# Worked example: defect formation energy and outward shift of the neighbours of palladium vacancies in crystals that contain palladium

We start with a table of 15 palladium vacancies in crystals that contain palladium. Its columns show the defect formation energy and outward shift of the neighbours, each calculated with MACE at the MACE-MPA-0 level.

```
crystal	crystal structure	defect	defect formation energy (eV)	mean outward shift of neighbours (Å)
Ba2PdO3	Immm	Pd vacancy, cell of 29 atoms	1.1	0.25
BaPd2	cubic Laves	Pd vacancy, cell of 23 atoms	0.6	0.04
PdSe2	Pa-3	Pd vacancy, cell of 23 atoms	0.7	0.04
PdS2	–	Pd vacancy, sheet, cell of 23 atoms	1.2	0.01
NiPd2IrGe2	P-4m2	Pd vacancy, cell of 23 atoms	1.1	0.00
La3Pd4	R-3	Pd vacancy (site 1 of 3), cell of 27 atoms	1.3	0.00
Pd2As	P-62m	Pd vacancy (11-fold site), cell of 26 atoms	0.0	-0.01
PdTe	NiAs type	Pd vacancy, cell of 31 atoms	0.5	-0.01
Ni2Pd3PtSi3	Amm2	Pd vacancy (site 2 of 2), cell of 35 atoms	1.6	-0.02
TiPd5Si	P4/mmm	Pd vacancy (11-fold site), cell of 27 atoms	1.9	-0.04
PdPt	P4/mmm	Pd vacancy, cell of 31 atoms	1.1	-0.05
Ni3Pd2Pt3Si4	Pm	Pd vacancy (12-fold site), cell of 23 atoms	1.3	-0.10
Pd3Pb2S2	R-3m	Pd vacancy, cell of 27 atoms	0.6	-0.13
AlPd6BBi	P-6	Pd vacancy (8-fold site), cell of 26 atoms	0.9	-0.14
PdIrGe	P4/nmm	Pd vacancy, cell of 23 atoms	0.6	-0.18
```

The outward shift of the neighbours ranges from -0.18 Å for the Pd vacancy in PdIrGe up to 0.25 Å for the Pd vacancy in Ba2PdO3. Knowing the outward shift of the neighbours of a crystal in this table tells us little about its defect formation energy.

Here the defects carry no charge, and atoms are taken from or given to the pure elements.